**Calculated density and volume per atom for crystals of space group P1**

Calculated here with PBEsol in the unnamed code: density and volume per atom of 8 crystals of space group P1, one row per crystal. Mean atomic mass comes from the chemical formula, not from the calculations.

```
crystal	density (g/cm³)	volume per atom (Å³)	mean atomic mass (u)
Ga8N7	6.0	12.05	44
Si3Ge5	4.3	21.61	56
Ba3SbP	4.2	44.32	113
SiC3	3.3	8.18	16
Zr2N	6.9	15.72	65
Ca5EuH9Br3	3.8	14.76	33
Zn3In2Au3	11.7	18.03	127
Hf8Si13	8.0	17.78	85
```

Looking down the volume per atom column, the values run from 8.18 Å³ for SiC3 to 44.32 Å³ for Ba3SbP. On the whole, mean atomic mass and volume per atom rise together. Where the mean atomic mass is higher, the volume per atom is mostly larger too. Not every pair follows the tendency. The mean atomic mass of Hf8Si13 is higher than that of Si3Ge5 (85 u versus 56 u), while its volume per atom of 17.78 Å³ is smaller than the 21.61 Å³ of Si3Ge5.